Point defects in crystals that contain nitrogen: distance to the site's neighbours and change in volume per atom

All entries are calculated values: the distance to the site's neighbours and change in volume per atom of 12 point defects in crystals that contain nitrogen, computed with PET-OMat-S using UPET 0.3.1.

```
crystal	crystal structure	defect	mean distance to neighbours (Å)	change in volume (%)
AcN	wurtzite	16.7% Si	3.0268	7.9
ZrHfTi2N4	I-4m2	Bi-doped, cell of 32 atoms	2.3801	3.9
Zr3HfN4	Cmmm	6.25% P	2.4596	3.4
Ti2InN	P6_3/mmc	Zr-doped, cell of 32 atoms	2.2249	1.5
Al3InN4	P-43m	C-doped, cell of 32 atoms	2.0032	1.2
Hf3CN2	Immm	B-doped, cell of 30 atoms	2.3004	0.8
HfTiBN	R3m	25% C	2.2440	0.7
B7P3N4	R3m	8.33% C	1.6630	0.5
AlGaAsN	R3m	Si-doped, cell of 28 atoms	1.8016	0.0
As2PN5	Cm	25% Ge	1.8223	-0.1
Y3Al2InN6	P31m	16.7% O	2.2119	-0.2
Hf2Ti3C2N3	R3m	W-doped, cell of 40 atoms	2.2176	-0.8
```

Distance to the site's neighbours and change in volume per atom are positively correlated in this set: crystals whose distance to the site's neighbours is larger mostly have a larger change in volume per atom. W-doped Hf2Ti3C2N3 and B7P3N4 with 8.33% C run counter to this tendency. With 2.2176 Å, W-doped Hf2Ti3C2N3 has a larger distance to the site's neighbours than B7P3N4 with 8.33% C with 1.6630 Å, but a smaller change in volume per atom: -0.8 % compared with 0.5 %.

Likewise, B-doped Hf3CN2 combines a larger distance to the site's neighbours than Zr-doped Ti2InN (2.3004 Å versus 2.2249 Å) with a smaller change in volume per atom (0.8 % versus 1.5 %). AcN with 16.7% Si and B7P3N4 with 8.33% C mark the two ends of the distance to the site's neighbours range, at 3.0268 Å and 1.6630 Å respectively.